Density and mean nearest-neighbour distance of crystals of space group P4/mmm

For 10 crystals of space group P4/mmm, we calculated the density and mean nearest-neighbour distance with PET-OMat-S, running UPET. Here is what came out. We did not calculate the mean atomic mass. It is simply worked out from the formula.

```
crystal   density (g/cm³)  mean nearest-neighbour distance (Å)  mean atomic mass (u)
CaSm                  4.3                                3.606                 95.22
PtWMo2               15.1                                2.793                142.71
Mn2GaFeC              7.5                                2.049                 49.49
SrGaCO2               5.0                                2.185                 40.27
SrCoTeO2              5.4                                2.405                 61.23
CaRuSeO2              5.1                                2.260                 50.42
Rh2WMo               13.6                                2.752                121.40
Cd7Sn                 7.9                                3.196                113.20
NaInO                 4.9                                2.299                 51.27
Al5Co4Pt              7.7                                2.496                 56.57
```

Where the mean nearest-neighbour distance is larger, the mean atomic mass is usually higher too. A case that breaks the pattern is CaSm next to PtWMo2. Its mean nearest-neighbour distance is larger, 3.606 Å compared with 2.793 Å, and still its mean atomic mass is lower, 95.22 u compared with 142.71 u. The mean nearest-neighbour distance ranges from 2.049 Å for Mn2GaFeC up to 3.606 Å for CaSm.